### Band gaps for a set of crystals of space group P1

The table lists the band gaps of 18 crystals of space group P1, calculated with HSE06 in VASP. The crystal structures had been relaxed beforehand with a different method, PBEsol. The mean atomic mass follows from the formula alone and does not come from the calculations.

```
crystal	band gap (eV)	mean atomic mass (u)
Pd3Pt5Se8	0.7	120.40
Al3Ga4InSb8	0.9	90.55
Zr3HfSe8	0.9	90.33
ZnCdHgTe3	1.2	126.86
SiGe2PbN4O2	2.9	46.86
Li2AlGaTeSe3	3.1	59.39
K8TiPbO8	3.4	38.66
Zr2HfSi3N8	3.8	39.80
ScAlGa4In2O12	4.2	38.62
TiSi2GeN4O2	4.2	26.47
Al3InB2N6	4.5	25.12
ScInSiSnO7	4.6	38.05
Si2As3PO14	4.7	26.79
Si2GeSnO8	4.8	31.29
ScAl4Ga2InO12	5.1	29.96
ScTiInSiO7	5.2	31.61
La2YScBe4O10	6.0	33.76
HfSiGeO6	6.3	41.69
```

HfSiGeO6 shows the largest band gap, 6.3 eV. At the other end, Pd3Pt5Se8 has the smallest band gap, 0.7 eV. There is a tendency for the mean atomic mass to be lower where the band gap is larger. The tendency does not hold for HfSiGeO6 and TiSi2GeN4O2. Although HfSiGeO6 has a larger band gap, 6.3 eV compared with 4.2 eV, its mean atomic mass of 41.69 u is higher than the 26.47 u of TiSi2GeN4O2. For the 3 crystals that contain selenium, the mean band gap is 1.6 eV. The remaining crystals average 4.1 eV.